Minimum optical phonon frequency, Debye temperature and volume per atom for a set of crystals of three elements

Using GPAW with PBEsol, I obtained minimum optical phonon frequency, Debye temperature and volume per atom for 7 crystals of three elements. These are listed in the table. The mean atomic mass is given by the formula and was not part of the calculations.

| crystal | structure | mean atomic mass (u) | min. optical phonon at Γ (cm⁻¹) | elastic Debye temperature (K) | volume per atom (Å³) |
|---|---|---|---|---|---|
| InAlN2 | P3m1 | 42 | 143 | 516.2 | 12.90 |
| Al3Co2Ir | P4/mmm | 65 | 127 | 527.5 | 12.08 |
| Ca2PCl | R-3m | 37 | 96 | 351.8 | 24.64 |
| MgZnSe2 | R3m | 62 | 51 | 250.0 | 24.20 |
| InAg2Au | P-3m1 | 132 | 48 | 178.6 | 18.23 |
| Zn4TeS3 | P3m1 | 61 | 38 | 303.4 | 21.21 |
| ZnHgSe2 | P6_3mc | 106 | 22 | 188.4 | 25.51 |

In most cases I see a higher Debye temperature go along with a higher minimum optical phonon frequency. This does not hold for InAlN2 and Al3Co2Ir. Although InAlN2 has the higher minimum optical phonon frequency (143 cm⁻¹ against 127 cm⁻¹), its Debye temperature of 516.2 K is lower than that of Al3Co2Ir, 527.5 K.